**Computed lattice parameter a and band gap for a set of crystals of space group P-42m that contain nitrogen**

Calculations with r2SCAN in the unnamed plane-wave code supply the lattice parameter a and band gap of the 10 crystals of space group P-42m that contain nitrogen shown below. The mean atomic mass is not a result of the calculations. It follows directly from the chemical formula.

\begin{tabular}{lrrr}
\hline
crystal & a (Å) & mean atomic mass (u) & band gap (eV) \\
\hline
Al2InBN4 & 4.38 & 29 & 2.51 \\
ScAlGa2N4 & 4.58 & 33 & 3.00 \\
ScAl2InN4 & 4.60 & 34 & 2.78 \\
Al2GaInN4 & 4.56 & 37 & 2.37 \\
Al2InAsN4 & 4.62 & 37 & 0.00 \\
YAl2InN4 & 4.68 & 39 & 1.73 \\
Al2Ga5InN8 & 4.53 & 39 & 2.27 \\
Sc2Ga5InN8 & 4.64 & 42 & 2.43 \\
ScAlIn2N4 & 4.83 & 45 & 1.81 \\
Ga5InAs2N8 & 4.66 & 45 & 0.00 \\
\hline
\end{tabular}

As a rule, the lattice parameter a and the mean atomic mass rise together in this table, although individual crystals may depart from this. The tendency does not hold for ScAl2InN4 and Al2Ga5InN8. With a lattice parameter a of 4.60 Å, ScAl2InN4 lies above Al2Ga5InN8 at 4.53 Å, yet the mean atomic mass of ScAl2InN4 is lower, with 34 u against 39 u. The largest lattice parameter a in the table belongs to ScAlIn2N4 (4.83 Å). The smallest is that of Al2InBN4 (4.38 Å).